# Fermi velocity and density of states near the Fermi level in a set of crystals of three elements

I calculated the Fermi velocity and density of states near the Fermi level of 6 crystals of three elements with r2SCAN+D3(BJ) in VASP and list the results in the table below. All structures were relaxed with PBE+D3(BJ) prior to the calculations reported here. Note on the mass column: these values follow from the formulas and were not computed.

| crystal | structure | mean Fermi velocity (×10⁵ m/s) | mean atomic mass (u) | DOS within 0.2 eV of the Fermi level (states/eV per atom) |
|---|---|---|---|---|
| In2BiSb | P4mm | 7.013 | 140.1 | 0.2 |
| MgSiN2 | P-6m2 | 2.036 | 20.1 | 0.5 |
| SnPbBi2 | R3m | 3.513 | 186.0 | 0.3 |
| CuSiN2 | P-6m2 | 6.061 | 29.9 | 0.2 |
| ZnSiN2 | P-6m2 | 5.180 | 30.4 | 0.3 |
| HgSiN2 | P-6m2 | 4.317 | 64.2 | 0.4 |

I observe a tendency for the Fermi velocity to decrease as the density of states near the Fermi level increases, with some exceptions. An exception is found for HgSiN2 and SnPbBi2: the density of states near the Fermi level of HgSiN2 is higher (0.4 states/eV per atom against 0.3 states/eV per atom), yet its Fermi velocity is higher (4.317 ×10⁵ m/s against 3.513 ×10⁵ m/s). In terms of Fermi velocity, In2BiSb (7.013 ×10⁵ m/s) and MgSiN2 (2.036 ×10⁵ m/s) mark the two ends of the set.